### A survey of net spin moment per atom, density and mean nearest-neighbour distance in crystals of space group Cmcm

For 6 crystals of space group Cmcm, the net spin moment per atom, density and mean nearest-neighbour distance were calculated with r2SCAN, using VASP. The results are collected in the table that follows. The column for mean atomic mass stands apart from the others, since it is obtained from the formula alone.

<table>
<tr><th>crystal</th><th>net moment per atom (μB)</th><th>mean atomic mass (u)</th><th>density (g/cm³)</th><th>mean nearest-neighbour distance (Å)</th></tr>
<tr><td>Fe3NiB2</td><td>1.200</td><td>41.31</td><td>7.62</td><td>2.14</td></tr>
<tr><td>TiCu2</td><td>0.368</td><td>58.32</td><td>7.39</td><td>2.56</td></tr>
<tr><td>VCdO3</td><td>0.200</td><td>42.27</td><td>4.31</td><td>1.87</td></tr>
<tr><td>CrNiO4</td><td>0.333</td><td>29.11</td><td>4.26</td><td>1.71</td></tr>
<tr><td>CrHO2</td><td>0.750</td><td>21.25</td><td>4.19</td><td>1.60</td></tr>
<tr><td>FePO4</td><td>0.833</td><td>25.14</td><td>3.88</td><td>1.60</td></tr>
</table>

Broadly speaking, density and mean nearest-neighbour distance increase together in this table. One departure from the rule concerns Fe3NiB2 and TiCu2. Although Fe3NiB2 has the higher density (7.62 g/cm³, compared with 7.39 g/cm³), its mean nearest-neighbour distance of 2.14 Å is smaller than the 2.56 Å of TiCu2.